# Films with (001) faces that contain silicon: mean nearest-neighbour distance and surface energy

The following values are calculated, not measured: mean nearest-neighbour distance and surface energy for 17 films with (001) faces that contain silicon, obtained with PET-OMat-S in UPET.

```
crystal	crystal structure	film	mean nearest-neighbour distance (Å)	surface energy (J/m²)
TiRuSi(001)	Pnma	7.2 Å	2.4328	2.23
SiC(001)	rock salt	4.1 Å	1.9891	1.15
MnSi(001)	P2_13	9.1 Å	2.3373	2.06
Ta3Si4Ge2(001)	C222	13.2 Å	2.6050	2.07
RuSi(001)	P2_13	9.3 Å	2.4232	2.10
WSi2(001)	I4/mmm	15.6 Å	2.5794	2.27
Ta2NbSi6(001)	C222	6.6 Å	2.5787	2.03
CrSi(001)	P2_13	11.4 Å	2.3445	2.16
LaNiSi2(001)	Cmcm	4.1 Å	2.4834	1.26
TiCoSi(001)	Pnma	13.8 Å	2.3716	2.52
SiO2(001)	P4_12_12	8.9 Å	1.5967	1.91
Ni2SiGe(001)	P2_1	4.7 Å	2.3524	0.65
PtSi(001)	Pnma	15.0 Å	2.4329	1.39
Ni2RuSi6(001)	Immm	11.7 Å	2.3542	1.45
CaMgSi(001)	Pnma	12.4 Å	2.7963	0.82
CoNi2Si6(001)	Immm	22.9 Å	2.3164	1.32
TiSi2(001)	Fddd	8.5 Å	2.5110	1.70
```

SiO2(001) shows the smallest mean nearest-neighbour distance (1.5967 Å), and CaMgSi(001) the largest (2.7963 Å). In this set of crystals, the mean nearest-neighbour distance and the surface energy do not appear to be related in any clear way.